Below are formation energy and density of states near the Fermi level for 10 crystals that contain indium. The values were computed with PBE, using GPAW 26.7.0.

```
crystal	formation energy (eV/atom)	DOS within 0.2 eV of the Fermi level (states/eV per atom)
InFePd6 (P4/mmm)	-0.263	0.720
InIrBi (half-Heusler)	-0.041	0.464
In5PdSn2 (Pmm2)	-0.028	0.432
Nb3In (Pm-3n)	0.007	1.574
KInPd (half-Heusler)	0.010	0.535
In2CuAg3Sn2 (Pm)	0.032	0.390
InCd (WC type)	0.041	0.444
In3AsPN (P3m1)	0.042	0.120
Be3InBi2P (P-6m2)	0.176	0.364
InCd2C (Cmcm)	0.840	0.318
```

Formation energy ranges from -0.263 eV/atom for InFePd6 to 0.840 eV/atom for InCd2C. As a tendency, density of states near the Fermi level is lower in crystals whose formation energy is higher. The tendency does not hold for Nb3In and InIrBi. Although the formation energy of Nb3In (0.007 eV/atom) is higher than that of InIrBi (-0.041 eV/atom), its density of states near the Fermi level (1.574 states/eV per atom) is higher than that of InIrBi (0.464 states/eV per atom). Likewise, KInPd has a higher formation energy than In5PdSn2 (0.010 eV/atom against -0.028 eV/atom) and still a higher density of states near the Fermi level (0.535 states/eV per atom against 0.432 states/eV per atom). Mean formation energy: -0.094 eV/atom for the 3 crystals that contain palladium, 0.157 eV/atom for the rest.